The table below lists maximum atomic spin moment and maximum gap near the Fermi level for 19 point defects in crystals that contain sulfur, all calculated with HSE06 in VASP. The geometries come from an earlier relaxation with PBE.

```
crystal    crystal structure                                                               defect  max. spin moment of an atom (μB)  max. gap near the Fermi level (eV)
ZnS                 wurtzite                                                               25% Fe                              3.58                                0.46
Li2Be2GeS               P4mm                                  Be-on-Ge antisite, cell of 24 atoms                              0.00                                0.51
CdHgS2                    Cm                                           Cu-doped, cell of 36 atoms                              0.43                                0.53
TlPt2S3                P-3m1                                           Cd-doped, cell of 36 atoms                              0.16                                0.59
ZrSn2S6                    –                                    Sb-doped, sheet, cell of 27 atoms                              0.15                                0.76
SiSeS                      –                                    Bi-doped, sheet, cell of 36 atoms                              0.17                                0.82
Ge4Se3S                    –                                    Sb-doped, sheet, cell of 32 atoms                              0.13                                1.00
PtS2                       –                                  Pt vacancy, sheet, cell of 35 atoms                              0.38                                1.08
HfSeS                      –           Hf vacancy (next to 4 S and 2 Se), sheet, cell of 35 atoms                              0.45                                1.12
Pt4Se7S                    –                                    Sb-doped, sheet, cell of 24 atoms                              0.11                                1.12
ZnCdHgS3                P3m1   Mn-doped, +2% biaxial strain in the (0001) plane, cell of 24 atoms                              4.48                                1.43
MnCd2S3                 P3m1                                                             5.56% In                              4.51                                1.51
GaS                        –                            S-on-Ga antisite, sheet, cell of 36 atoms                              0.39                                1.63
HfS2                       –                                    Cl-doped, sheet, cell of 36 atoms                              0.06                                1.83
ZnCd2S3                 P3m1                                           Mn-doped, cell of 24 atoms                              4.48                                2.22
MgZn5S6                   Cm                                           Cu-doped, cell of 36 atoms                              0.50                                2.27
Ba3SrS4                Pm-3m                                         Sr vacancy, cell of 31 atoms                              0.10                                3.03
SrS                rock salt                                           Cl-doped, cell of 32 atoms                              0.02                                3.12
RbLaS2                  R-3m  S vacancy, −2% biaxial strain in the (0001) plane, cell of 27 atoms                              0.00                                3.19
```

The 4 crystals that contain cadmium have a mean maximum atomic spin moment of 3.48 μB, and the others one of 0.41 μB. In this table, the maximum atomic spin moment and the maximum gap near the Fermi level show no clear relation to each other.